Crystals that contain molybdenum: band gaps

Quantum ESPRESSO was used with LDA to calculate the band gaps of the 13 crystals that contain molybdenum tabulated below. Structures were taken as relaxed with PBE+D3(BJ) prior to the calculations reported here. Please note that the mean atomic mass is fixed by the formula alone and is not one of the calculated quantities.

\begin{tabular}{lrrr}
\hline
crystal & structure & mean atomic mass (u) & band gap (eV) \\
\hline
ReWMo2S8 & P3m1 & 68.2 & 0.00 \\
W3MoSe8 & Pmm2 & 106.6 & 0.76 \\
NbReMo2S8 & P-6m2 & 60.6 & 0.00 \\
TaWMo2S8 & P3m1 & 67.8 & 0.00 \\
MoAsI & Pnma & 99.3 & 0.00 \\
WMo4S10 & Cm & 59.2 & 0.72 \\
NbMoS4 & P-3m1 & 52.8 & 0.00 \\
WMoTeSe3 & P3m1 & 107.4 & 0.58 \\
Mo3Se5S & Cm & 79.4 & 0.67 \\
Mo3Se2S4 & P1 & 63.8 & 0.69 \\
WMoTe2Se2 & P-6m2 & 115.5 & 0.54 \\
WMoS4 & P-6m2 & 68.0 & 0.73 \\
TaW2MoS8 & P-6m2 & 75.1 & 0.00 \\
\hline
\end{tabular}

There is no discernible trend connecting band gap with mean atomic mass in this set. Of the crystals in the table, 5 contain selenium. Their mean band gap is 0.65 eV, whereas the others average 0.18 eV.